The following values of shear modulus, mean nearest-neighbour distance, Poisson's ratio and transverse speed of sound were calculated for 11 crystals that contain antimony with r2SCAN+SOC, using the unnamed code.

```
crystal	structure	shear modulus (GPa)	mean nearest-neighbour distance (Å)	Poisson's ratio	transverse speed of sound (km/s)
In4SbAsP2	R3m	28.0	2.6062	0.29	2.3
GaInSbAs	R3m	31.2	2.5539	0.26	2.4
NbRuSb	half-Heusler	73.0	2.6681	0.32	2.9
Ga7Sb3As4	R3	41.2	2.4992	0.23	2.8
Ga3In2Sb5	C2	28.4	2.6950	0.25	2.3
Ga4SbAsP2	R3m	45.6	2.4108	0.24	3.1
Al4SbAsP2	R3m	43.8	2.4234	0.26	3.7
TaRuSb	half-Heusler	77.6	2.6644	0.32	2.6
AlIn2Sb3	P-3m1	17.7	2.9461	0.36	1.7
Ga7Sb3P4	R3	46.2	2.4262	0.23	3.1
VRuSb	half-Heusler	53.8	2.6012	0.36	2.5
```

The highest transverse speed of sound in the table belongs to Al4SbAsP2, at 3.7 km/s. The lowest transverse speed of sound belongs to AlIn2Sb3, at 1.7 km/s. Across the table, the transverse speed of sound generally falls as the mean nearest-neighbour distance rises. The tendency does not hold for NbRuSb and GaInSbAs. Although NbRuSb has the larger mean nearest-neighbour distance, 2.6681 Å compared with 2.5539 Å, its transverse speed of sound of 2.9 km/s is higher than the 2.4 km/s of GaInSbAs. In the series Al4SbAsP2 3.7 km/s, Ga4SbAsP2 3.1 km/s, In4SbAsP2 2.3 km/s, one element is replaced by the next one down its group, and the transverse speed of sound falls at each step.

These calculations do not establish whether all of the crystals can be made. Some of them exist only on paper.